**Table of elastic constant C44 and lattice parameter c: crystals of space group R32 that contain oxygen**

Using VASP 6.6.1 at the PBEsol level, I obtained the elastic constant C44 and lattice parameter c of 12 crystals of space group R32 that contain oxygen, as listed below.

```
crystal    C44 (GPa)    c (Å)
MgGeO3         101.4  13.3641
ZrCdO3          38.0  14.7010
YGaO3           59.5  14.2670
CdSnO3          48.8  14.4179
YInO3           60.3  14.9776
ZnSiO3          86.7  12.7733
AlInO3          83.0  13.6091
MgSiO3         129.7  12.8004
NaLiTa2O6       71.2  13.6301
ZnSnO3          52.9  14.2231
LuYO3           70.0  14.8582
MgHfO3          76.7  14.2237
```

The lattice parameter c and the elastic constant C44 tend to move in opposite directions: where the lattice parameter c is larger, the elastic constant C44 is mostly lower. The tendency does not hold for YInO3 and CdSnO3: although the lattice parameter c of YInO3 (14.9776 Å) is larger than that of CdSnO3 (14.4179 Å), the elastic constant C44 of YInO3 (60.3 GPa) is higher than that of CdSnO3 (48.8 GPa). Of the crystals in the table, 3 contain magnesium. Their mean elastic constant C44 is 102.6 GPa, against 63.4 GPa for the remaining ones.